### Table of volume per atom, band gap and Debye temperature for crystals that contain lead

Calculated volume per atom, band gap and Debye temperature of 17 crystals that contain lead (PBEsol, VASP). The mean atomic mass requires no calculation, only the formula.

```
crystal              structure  mean atomic mass (u)  volume per atom (Å³)  band gap (eV)  elastic Debye temperature (K)
Cd3PbTe4                 Pm-3m                 131.9                28.572          0.000                          191.8
LiGaPb2O6                P-31m                  58.7                11.845          0.000                          399.8
Cs2CdPbH6                Fm-3m                  59.1                16.991          0.000                          243.4
Mg4SiPb                 P4/mmm                  55.4                23.642          0.000                          325.5
Cd3PbSe2S2              I4/mmm                  95.8                22.528          0.000                          249.9
GePbSe2                 P4/mmm                 109.4                25.221          0.000                          252.0
Cd2SnPbP4                  I-4                  84.3                25.815          0.000                          252.6
CdPbO3                     R-3                  73.5                14.027          0.000                          291.1
Si3Pb                    P-4m2                  72.9                24.136          0.000                          313.4
Pb4TeSe2S                 C2/m                 143.3                28.860          0.313                          201.2
CdPb3S4                   R-3m                 107.8                24.098          0.500                          219.1
CaPbSe2                 P4/mmm                 101.3                27.062          0.537                          241.5
Pb5Te4Se                  R-3m                 162.5                32.360          0.538                          188.8
SnPbSb2Cl2O4              Amm2                  70.4                18.007          1.560                          259.6
Sr2TiPbO6                Fm-3m                  52.6                13.360          1.924                          470.3
MgAl4PbO8                F-43m                  33.4                10.730          1.962                          452.5
HfPbO3        cubic perovskite                  86.7                13.856          2.393                          412.8
```

In most cases a crystal with a higher mean atomic mass has a lower Debye temperature. The trend does not hold for HfPbO3 and Cs2CdPbH6. HfPbO3 has the higher mean atomic mass, 86.7 u against 59.1 u, but its Debye temperature is higher, 412.8 K against 243.4 K.

Averaged over the 6 crystals that contain oxygen, the Debye temperature is 381.0 K. Over the others it is 243.6 K. With mean atomic mass values of 58.7 u and 59.1 u, LiGaPb2O6 and Cs2CdPbH6 are close, yet their Debye temperature differs clearly: 399.8 K against 243.4 K. Of all entries, Sr2TiPbO6 has the highest Debye temperature and Pb5Te4Se the lowest Debye temperature, at 470.3 K and 188.8 K. Whether all of these crystals can be made does not follow from the calculations. Some are known only on paper.